Point defects in crystals that contain oxygen and their calculated distance to the site's neighbours, substitution energy and change in volume per atom

The table below lists the distance to the site's neighbours, substitution energy and change in volume per atom of 13 point defects in crystals that contain oxygen, calculated with optPBE-vdW in VASP 6.6.1.

\begin{tabular}{lrrrrr}
\hline
crystal & crystal structure & defect & mean distance to neighbours (Å) & substitution energy (eV) & change in volume (\%) \\
\hline
CaWO4 & I4\_1/a & Mo-doped, cell of 24 atoms & 1.80 & 0.5 & -0.17 \\
Li3PO4 & Pmn2\_1 & N-doped, cell of 32 atoms & 1.63 & 5.5 & 1.06 \\
SnO2 & P4\_2/mnm & Y-doped, cell of 24 atoms & 2.23 & -3.0 & 3.42 \\
AlAgO2 & Pna2\_1 & P-doped, cell of 32 atoms & 2.34 & 5.0 & 3.77 \\
MgO & rock salt & Ni-doped, cell of 54 atoms & 2.14 & 4.3 & -0.09 \\
GeO2 & Pbcn & Se-doped, cell of 24 atoms & 2.30 & 6.4 & 9.21 \\
La2O3 & P-3m1 & V-doped, cell of 45 atoms & 2.57 & 4.1 & -0.70 \\
BaFeO3 & P6\_3/mmc & Mn-doped, cell of 30 atoms & 1.94 & -1.3 & 0.64 \\
La2BiO2 & I4/mmm & S-doped, cell of 25 atoms & 2.66 & 4.2 & 3.68 \\
WO3 & P4/ncc & Te-doped, cell of 32 atoms & 1.93 & 6.3 & -1.33 \\
ScVO4 & I4\_1/a & Ag-doped, cell of 24 atoms & 2.01 & 11.3 & 0.70 \\
InGaZnO4 & R3m & Nb-doped, cell of 28 atoms & 2.10 & -1.0 & 0.76 \\
ZnO & wurtzite & Rh-doped, cell of 36 atoms & 2.15 & 4.1 & 1.23 \\
\hline
\end{tabular}

Among these crystals, the substitution energy is highest for Ag-doped ScVO4 (11.3 eV) and lowest for Y-doped SnO2 (−3.0 eV). The change in volume per atom does not appear to follow the substitution energy in any consistent way across this set of crystals.

The defects considered are neutral. Their energies are given for atoms exchanged with the pure elements.